Below are 7 crystals that contain antimony with their densities of states near the Fermi level. We computed them with r2SCAN, using the unnamed code. Geometries were taken from an earlier relaxation with rVV10. The column with mean atomic mass needs no calculation. The formula fixes it. These results say nothing about whether all the crystals can be made. Some exist only in calculations.

```
crystal            mean atomic mass (u)  DOS within 0.2 eV of the Fermi level (states/eV per atom)
InGe2SbTe5 (P3m1)                   113                                                      0.283
Ga3InSbN3 (P3m1)                     61                                                      0.120
AlGaSbN (P3m1)                       58                                                      0.271
AlInSbN (Cm)                         69                                                      0.236
GaB2SbN2 (Cm)                        40                                                      0.213
GaB3Sb2N2 (Pmm2)                     47                                                      0.097
CdPtSb3 (I4mm)                      135                                                      0.465
```

In density of states near the Fermi level, GaB3Sb2N2 sits at the bottom with 0.097 states/eV per atom. CdPtSb3 sits at the top with 0.465 states/eV per atom. In most cases, the crystal with the higher density of states near the Fermi level also has the higher mean atomic mass. The trend fails for AlGaSbN and Ga3InSbN3. AlGaSbN has the higher density of states near the Fermi level of the two, 0.271 states/eV per atom against 0.120 states/eV per atom. Still, its mean atomic mass is lower, at 58 u against 61 u. For the 4 crystals that contain gallium, the density of states near the Fermi level averages 0.175 states/eV per atom. The remaining crystals average 0.328 states/eV per atom.